For 10 crystals that contain arsenic, the table gives the volume per atom and density. The values come from calculations with rSCAN, carried out in GPAW. The mean atomic mass in the table comes from the chemical formula, not from the calculations.

| crystal | structure | mean atomic mass (u) | volume per atom (Å³) | density (g/cm³) |
|---|---|---|---|---|
| InAs | rock salt | 94.87 | 22.89 | 6.88 |
| Sr2Au2AsP | P-6m2 | 112.51 | 24.12 | 7.74 |
| AlB2As3 | I-4m2 | 45.56 | 16.53 | 4.58 |
| AlIn2SbAs2 | P3m1 | 88.04 | 28.59 | 5.11 |
| AlGaAsP | Pmm2 | 50.65 | 21.67 | 3.88 |
| TaNbAs2 | Imm2 | 105.92 | 17.43 | 10.09 |
| In2AsP | R3m | 83.88 | 26.93 | 5.17 |
| GaB5As6 | Pmm2 | 47.78 | 15.03 | 5.28 |
| InAs | zinc blende | 94.87 | 28.41 | 5.54 |
| B3Sb2As | P3m1 | 58.48 | 16.56 | 5.86 |

On the whole, the crystals with the higher density are also those with the higher mean atomic mass. Compare GaB5As6 with AlIn2SbAs2. The density is 5.28 g/cm³ for GaB5As6 and 5.11 g/cm³ for AlIn2SbAs2. The mean atomic mass, however, is 47.78 u for GaB5As6 and 88.04 u for AlIn2SbAs2, so it is lower for GaB5As6. The lower density of AlIn2SbAs2 compared with GaB5As6 comes from the room its atoms occupy. Its volume per atom is 28.59 Å³, against 15.03 Å³ for GaB5As6. This outweighs the heavier atoms of AlIn2SbAs2. Of all crystals in the table, TaNbAs2 has the highest density, at 10.09 g/cm³. The lowest density belongs to AlGaAsP, at 3.88 g/cm³. For the 3 crystals that contain aluminium, the mean density is 4.52 g/cm³. It is 6.65 g/cm³ for all other crystals.